Calculated Debye temperature, formation energy, volume per atom and longitudinal speed of sound for crystals that contain sulfur

Below are the Debye temperature, formation energy, volume per atom and longitudinal speed of sound of 12 crystals that contain sulfur, each calculated with MACE-MPA-0+D3(BJ) using MACE.

\begin{tabular}{lrrrr}
\hline
crystal & elastic Debye temperature (K) & formation energy (eV/atom) & volume per atom (Å³) & longitudinal speed of sound (km/s) \\
\hline
ZrHfTi2S8 (Pm) & 347.2 & -1.471 & 18.4 & 5.2 \\
Na4TiZn2SnSe6S2 (Cm) & 186.8 & -0.901 & 24.1 & 3.4 \\
Mg4HfTiS8 (P222\_1) & 275.3 & -1.504 & 20.3 & 5.2 \\
ZnCd4HgS6 (Pm) & 198.1 & -0.623 & 24.3 & 3.9 \\
In2CdSe3S (P1) & 184.7 & -0.592 & 27.9 & 3.2 \\
Cd4Hg2SeS5 (P3m1) & 163.6 & -0.500 & 26.2 & 3.5 \\
Sn4S7O (P1) & 241.1 & -0.514 & 20.6 & 4.5 \\
In2Cu2TeS3 (C2) & 229.3 & -0.434 & 23.0 & 4.1 \\
Hg7Te5SeS (Cm) & 128.5 & -0.115 & 33.1 & 2.7 \\
Zn3Cd2Se2S3 (R3m) & 242.7 & -0.699 & 23.0 & 4.3 \\
Cd3S3O10 (P2\_1) & 264.8 & -1.491 & 13.7 & 4.0 \\
Ga2GeS (I-42d) & 270.1 & -0.314 & 22.0 & 4.6 \\
\hline
\end{tabular}

Of all entries, ZrHfTi2S8 shows the highest Debye temperature, 347.2 K. At the other end is Hg7Te5SeS, with 128.5 K. The longitudinal speed of sound and the Debye temperature tend to rise together in this table.

Sn4S7O and Cd3S3O10 do not fit the tendency. With 4.5 km/s against 4.0 km/s, Sn4S7O has the higher longitudinal speed of sound, while its Debye temperature of 241.1 K is lower than the 264.8 K of Cd3S3O10. Mean Debye temperature: 163.4 K for the 3 crystals that contain mercury, 249.1 K for all others.